### Calculated net spin moment per atom and mean nearest-neighbour distance for crystals of four elements

For this report, 11 crystals of four elements were studied. Their net spin moment per atom and mean nearest-neighbour distance, as calculated with PBEsol in the unnamed plane-wave code, are shown in the table.

\begin{tabular}{lrrr}
\hline
crystal & structure & net moment per atom (μB) & mean nearest-neighbour distance (Å) \\
\hline
EuAlGa2Pt & Imm2 & 1.37 & 2.614 \\
ScAl2RuO6 & R3 & 0.10 & 1.903 \\
Ba2TiRuO6 & P4/mmm & 0.03 & 2.137 \\
Co3Cu2Ag2Rh & P1 & 0.70 & 2.486 \\
LaVBN & P4/nmm & 0.10 & 1.958 \\
HfTi2TaO8 & Cmm2 & 0.08 & 1.977 \\
Sr2RuSnO6 & P4/mmm & 0.06 & 2.140 \\
CuPb2TeO6 & I4/m & 0.10 & 2.093 \\
La2VFeS6 & Fm-3m & 0.36 & 2.441 \\
PaBa2NdO6 & Fm-3m & 0.30 & 2.363 \\
Sr3Zr2RuO9 & P4/mmm & 0.12 & 2.175 \\
\hline
\end{tabular}

The net spin moment per atom and the mean nearest-neighbour distance seem to follow each other: in most cases, a crystal with a larger net spin moment per atom also has a larger mean nearest-neighbour distance. ScAl2RuO6 and Ba2TiRuO6 go against this tendency. ScAl2RuO6 has the larger net spin moment per atom of the two (0.10 μB against 0.03 μB), but its mean nearest-neighbour distance (1.903 Å) is smaller than that of Ba2TiRuO6 (2.137 Å).